# Computed density of states near the Fermi level, Fermi velocity, lattice parameter a and formation energy of crystals of space group I4/mmm that contain tungsten

The table below lists the density of states near the Fermi level, Fermi velocity, lattice parameter a and formation energy of 6 crystals of space group I4/mmm that contain tungsten. I calculated all values with rev-vdW-DF2 in CP2K 2026.2.

```
crystal  DOS within 0.2 eV of the Fermi level (states/eV per atom)  mean Fermi velocity (×10⁵ m/s)  a (Å)  formation energy (eV/atom)
WGe2                                                           0.3                            4.64  3.354                       0.157
WN                                                             0.4                            3.83  2.826                      -0.318
TaW2                                                           0.4                            7.83  3.199                      -0.114
NbW2                                                           0.4                            8.19  3.206                      -0.041
Nb2W                                                           1.0                            5.38  3.245                      -0.018
V2W                                                            1.2                            4.26  3.045                      -0.047
```

Crystals with a higher formation energy mostly have a larger lattice parameter a as well. Compare V2W with TaW2. Although V2W has the higher formation energy, -0.047 eV/atom against -0.114 eV/atom, its lattice parameter a of 3.045 Å is smaller than that of TaW2, 3.199 Å.